**Calculated mean nearest-neighbour distance, effective electron mass and minimum direct gap of crystals of space group Fm-3m that contain fluorine**

Calculated values of mean nearest-neighbour distance, effective electron mass and minimum direct gap are tabulated for 8 crystals of space group Fm-3m that contain fluorine. The method is PBE and the program CP2K.

| crystal | mean nearest-neighbour distance (Å) | electron mass (mₑ) | minimum direct gap (eV) |
|---|---|---|---|
| YF3 | 2.42 | 0.9 | 6.079 |
| LaF3 | 2.55 | 0.9 | 6.391 |
| SbF3 | 2.48 | 0.5 | 3.258 |
| RbKCa2F6 | 2.44 | 0.6 | 6.294 |
| K2NaAlF6 | 2.11 | 0.5 | 6.804 |
| RbKCd2F6 | 2.44 | 0.4 | 3.066 |
| BiF3 | 2.52 | 0.5 | 3.822 |
| AsF3 | 2.36 | 0.4 | 2.504 |

On the whole, the effective electron mass is larger where the minimum direct gap is larger. The tendency does not hold for K2NaAlF6 and YF3. Although K2NaAlF6 has the larger minimum direct gap of the two (6.804 eV, 6.079 eV), its effective electron mass of 0.5 mₑ is smaller than the 0.9 mₑ of YF3. A similar minimum direct gap need not mean a similar effective electron mass: LaF3 and RbKCa2F6 have minimum direct gaps of 6.391 eV and 6.294 eV but effective electron masses of 0.9 mₑ and 0.6 mₑ. In the series AsF3 2.504 eV, SbF3 3.258 eV, BiF3 3.822 eV, only one element changes, going down a group, and the minimum direct gap rises at each step.